Crystals of four elements: calculated maximum atomic spin moments

Using r2SCAN calculations run in VASP 6.6.1, the maximum atomic spin moments were determined for 11 crystals of four elements. The results are shown below. The crystal structures were not relaxed with the method used for the properties but, in a preceding step, with PBE+U. The column for the mean atomic mass requires no calculation, as its values are determined by the chemical formula alone. These calculations do not settle whether every crystal listed can be made, and some of them have so far existed only on paper.

```
crystal,structure,max. spin moment of an atom (μB),mean atomic mass (u)
YMn2BiO6,R3,4.4,50.38
Cr3AlAg4O8,C2/m,2.9,46.40
NbCdFeO5,C2/c,4.0,42.64
MnZnNiO4,P4_322,3.0,34.72
LiNi5O5F,P4/mmm,1.6,33.28
Co2SeO4F2,C2/c,2.7,33.20
CaCr2GeO6,Cc,2.9,31.27
Ca3TiMn2O9,P-3m1,2.8,28.13
Ca2TiCrO6,I4/mmm,1.9,27.60
NaTiNi2F10,Fdd2,1.4,27.02
K3NaCr2F12,P-4m2,1.9,26.24
```

The maximum atomic spin moment ranges from 1.4 μB for NaTiNi2F10 to 4.4 μB for YMn2BiO6. Sorting the crystals by mean atomic mass reveals a general tendency for the maximum atomic spin moment to be larger where the mean atomic mass is higher. Comparing LiNi5O5F with Ca3TiMn2O9 shows a departure from the tendency: LiNi5O5F has the higher mean atomic mass (33.28 u versus 28.13 u) but the smaller maximum atomic spin moment (1.6 μB versus 2.8 μB). Separating the table into the 4 crystals that contain fluorine and the rest gives mean values of the maximum atomic spin moment of 1.9 μB and 3.1 μB respectively.